Band gap and ionisation energy across a set of films with (0001) faces

Below, 16 films with (0001) faces are compared by their band gap and ionisation energy, each calculated with PBE as implemented in SIESTA. The crystal structures had been relaxed beforehand with PBEsol.

```
crystal            crystal structure                     film  band gap (eV)  ionisation energy (eV)
SiO2(0001)                    P3_221                    9.1 Å           3.76                   8.381
Ga2O3(0001)                     R-3c                    6.7 Å           3.18                   7.127
Sc2O3(0001)                     R-3c                    7.1 Å           4.84                   8.335
La2O3(0001)                    P-3m1                    6.0 Å           4.11                   5.412
MgTi2GeO6(0001)                    –   9 Å, Ge at the surface           2.48                   6.090
Al3InO6(0001)                      –   9 Å, In at the surface           2.15                   4.420
GeSn(0001)                      R-3m          7.1 Å, H-capped           0.28                   4.505
Si3N4(0001)                   P6_3/m                    4.4 Å           1.20                   5.778
GeSb2Te2Se2(0001)               R-3m                   13.0 Å           0.49                   4.086
Al2O3(0001)                        –  11 Å, Al at the surface           5.02                   6.644
KMo3Te3(0001)                 P6_3/m                    9.1 Å           0.21                   4.175
Al3GaO6(0001)                      –   9 Å, Ga at the surface           4.07                   6.340
CdSnO3(0001)                     R-3                   20.0 Å           1.34                   6.283
Lu2S3(0001)                     R-3c                    9.0 Å           2.39                   6.975
AlGaO3(0001)                     R-3                    4.4 Å           2.95                   5.939
Ge(0001)                    P6_3/mmc         13.2 Å, H-capped           0.37                   4.297
```

Of all entries, SiO2(0001) shows the highest ionisation energy, 8.381 eV, and GeSb2Te2Se2(0001) the lowest, 4.086 eV. There is a general trend for the ionisation energy to be higher where the band gap is larger. Not every crystal follows this pattern. Compare La2O3(0001) and Lu2S3(0001), whose band gap values are 4.11 eV and 2.39 eV, respectively. Although the band gap of La2O3(0001) is larger, its ionisation energy (5.412 eV) is lower than that of Lu2S3(0001) (6.975 eV). The 4 crystals that contain germanium have a mean ionisation energy of 4.745 eV, compared with 6.317 eV for the rest.